Minimum direct gap and electron affinity in a set of sheets that contain tellurium

This table gathers calculated minimum direct gap and electron affinity for 17 sheets that contain tellurium. The calculations were done in SIESTA with LDA. The geometries were not relaxed in this step, but earlier with PBE+D3(BJ).

| crystal | form | minimum direct gap (eV) | electron affinity (eV) |
|---|---|---|---|
| Ga3Te2Se | single layer | 1.61 | 3.63 |
| Ga4Te2SeS | single layer | 1.52 | 4.22 |
| GaGeTe | 2 layers | 0.51 | 4.31 |
| As2Te3 | 2 layers | 0.60 | 4.36 |
| GaTe | 4 layers | 0.85 | 4.38 |
| InTe | 3 layers | 0.67 | 4.41 |
| Bi5SbTe9 | single layer | 1.17 | 4.49 |
| BiSbTe3 | single layer | 1.05 | 4.52 |
| Bi3SbTe6 | single layer | 1.15 | 4.58 |
| CuTe2Cl | 2 layers | 0.74 | 4.67 |
| BiSbTe2Se | 3 layers | 0.33 | 4.75 |
| Bi3SbTe3Se3 | 2 layers | 0.48 | 4.95 |
| CaAsTe3 | 2 layers | 0.71 | 5.08 |
| Sc2Te3 | 3 layers | 0.90 | 5.16 |
| Hf3TeSe5 | single layer | 1.16 | 5.18 |
| ScSbTe3 | 3 layers | 0.65 | 5.19 |
| Sc2Te2Se | single layer | 1.02 | 5.20 |

- We see no clear link between the electron affinity and the minimum direct gap among these crystals.
- Averaged over the 4 crystals that contain gallium, the electron affinity is 4.13 eV. For the rest it is 4.81 eV.
- The electron affinity spans from 3.63 eV for Ga3Te2Se to 5.20 eV for Sc2Te2Se.